**Crystals with the zinc-blende structure: band gap and volume per atom**

For 13 crystals with the zinc-blende structure I calculated the band gap and volume per atom with PBE+rVV10L, using VASP. The results are in the table below.

<table>
<tr><th>crystal</th><th>band gap (eV)</th><th>volume per atom (Å³)</th></tr>
<tr><td>InAs</td><td>0.0</td><td>29.2</td></tr>
<tr><td>InSb</td><td>0.0</td><td>35.8</td></tr>
<tr><td>TaC</td><td>0.0</td><td>14.0</td></tr>
<tr><td>GaSb</td><td>0.0</td><td>29.5</td></tr>
<tr><td>NbN</td><td>0.0</td><td>13.7</td></tr>
<tr><td>GaAs</td><td>0.2</td><td>23.4</td></tr>
<tr><td>SiGe</td><td>0.5</td><td>21.9</td></tr>
<tr><td>SnC</td><td>0.6</td><td>16.4</td></tr>
<tr><td>BP</td><td>1.2</td><td>11.7</td></tr>
<tr><td>SiC</td><td>1.3</td><td>10.5</td></tr>
<tr><td>GaP</td><td>1.6</td><td>20.6</td></tr>
<tr><td>GaN</td><td>1.6</td><td>11.7</td></tr>
<tr><td>BN</td><td>4.4</td><td>5.9</td></tr>
</table>

Crystals with a larger volume per atom mostly have a smaller band gap, though not in every case. One case against the trend: for SiGe the volume per atom is 21.9 Å³ and the band gap is 0.5 eV, for NbN the volume per atom is 13.7 Å³ and the band gap is 0.0 eV. The larger volume per atom here comes with the larger band gap. GaAs and TaC likewise do not fit. Of the two, GaAs has the larger volume per atom, 23.4 Å³ as opposed to 14.0 Å³, yet I get a band gap of 0.2 eV for GaAs, which is larger than the 0.0 eV of TaC. For the crystals that contain nitrogen, 3 in all, the volume per atom averages 10.4 Å³. For the remaining ones it averages 21.3 Å³.